### Table: Debye temperature, elastic constant C11 and elastic constant C33 of crystals of space group I-42m

Runs in UPET 0.3.1 with PET-MAD-S 1.6 gave the Debye temperature, elastic constant C11 and elastic constant C33 of the 11 crystals of space group I-42m listed in the table. Mean atomic masses were taken from the formulas, not from the calculations.

```json
[
  {"crystal": "BeAg2PbS4", "mean atomic mass (u)": 70, "elastic Debye temperature (K)": 225.3, "C11 (GPa)": 70, "C33 (GPa)": 90.11},
  {"crystal": "BeAg2SnS4", "mean atomic mass (u)": 59, "elastic Debye temperature (K)": 270.0, "C11 (GPa)": 75, "C33 (GPa)": 103.34},
  {"crystal": "BeAg2GeS4", "mean atomic mass (u)": 53, "elastic Debye temperature (K)": 300.6, "C11 (GPa)": 81, "C33 (GPa)": 117.18},
  {"crystal": "Na2SrPbS4", "mean atomic mass (u)": 59, "elastic Debye temperature (K)": 193.3, "C11 (GPa)": 63, "C33 (GPa)": 48.32},
  {"crystal": "MgCd2HgSe4", "mean atomic mass (u)": 96, "elastic Debye temperature (K)": 183.2, "C11 (GPa)": 59, "C33 (GPa)": 60.49},
  {"crystal": "TiAg4S4", "mean atomic mass (u)": 68, "elastic Debye temperature (K)": 198.2, "C11 (GPa)": 81, "C33 (GPa)": 45.92},
  {"crystal": "TiCu2HgTe4", "mean atomic mass (u)": 111, "elastic Debye temperature (K)": 154.7, "C11 (GPa)": 61, "C33 (GPa)": 65.48},
  {"crystal": "ScAlIn2N4", "mean atomic mass (u)": 45, "elastic Debye temperature (K)": 489.6, "C11 (GPa)": 207, "C33 (GPa)": 193.87},
  {"crystal": "Mg2GaAgS4", "mean atomic mass (u)": 44, "elastic Debye temperature (K)": 294.6, "C11 (GPa)": 78, "C33 (GPa)": 72.27},
  {"crystal": "HfBeAg2S4", "mean atomic mass (u)": 66, "elastic Debye temperature (K)": 197.1, "C11 (GPa)": 81, "C33 (GPa)": 82.39},
  {"crystal": "Si7Sn", "mean atomic mass (u)": 39, "elastic Debye temperature (K)": 473.7, "C11 (GPa)": 127, "C33 (GPa)": 125.83}
]
```

- In most cases, a crystal with a higher Debye temperature also showed a higher elastic constant C11.
- Against this tendency, the elastic constant C11 of BeAg2SnS4 (75 GPa) was lower than that of HfBeAg2S4 (81 GPa), even though BeAg2SnS4 had the higher Debye temperature (270.0 K against 197.1 K).
- Of the crystals in the table, ScAlIn2N4 had the highest elastic constant C11 (207 GPa) and MgCd2HgSe4 the lowest elastic constant C11 (59 GPa).